The table below lists the density, mean nearest-neighbour distance and Debye temperature of 17 crystals that contain oxygen, all calculated with LAK in VASP 6.6.1.

```
crystal           structure  density (g/cm³)  mean nearest-neighbour distance (Å)  elastic Debye temperature (K)
BeTeO4                  I-4            3.731                                 1.66                         296.75
SrPbO3     cubic perovskite            7.277                                 2.32                         402.15
BeSeO4                  I-4            3.272                                 1.63                         418.31
HfPbO3     cubic perovskite           10.102                                 2.24                         419.60
PbZrO3     cubic perovskite            7.804                                 2.27                         443.60
CsAlO2                Fd-3m            4.692                                 2.17                         443.85
RbAlO2                Fd-3m            3.697                                 2.14                         473.01
HfO2               fluorite           10.715                                 2.20                         501.22
BaSnO3     cubic perovskite            6.981                                 2.26                         516.47
ZnO               rock salt            6.682                                 2.16                         518.01
SrHfO3     cubic perovskite            7.417                                 2.23                         520.62
YNbO4                  Cmmm            5.023                                 2.04                         558.71
SrZrO3     cubic perovskite            5.174                                 2.26                         581.16
Zr3GeO8               P-43m            5.890                                 1.98                         599.58
NiO               rock salt            6.513                                 2.12                         647.47
HfSi2GeO8              Immm            6.351                                 1.83                         744.91
MgO               rock salt            3.605                                 2.10                         967.52
```

MgO stands out with the highest Debye temperature, 967.52 K, whereas the lowest value, 296.75 K, is found for BeTeO4. Sorting the crystals by mean nearest-neighbour distance gives no clear ordering of the Debye temperature. For the 3 crystals that contain lead, the mean Debye temperature comes to 421.78 K, and for the rest it comes to 556.26 K.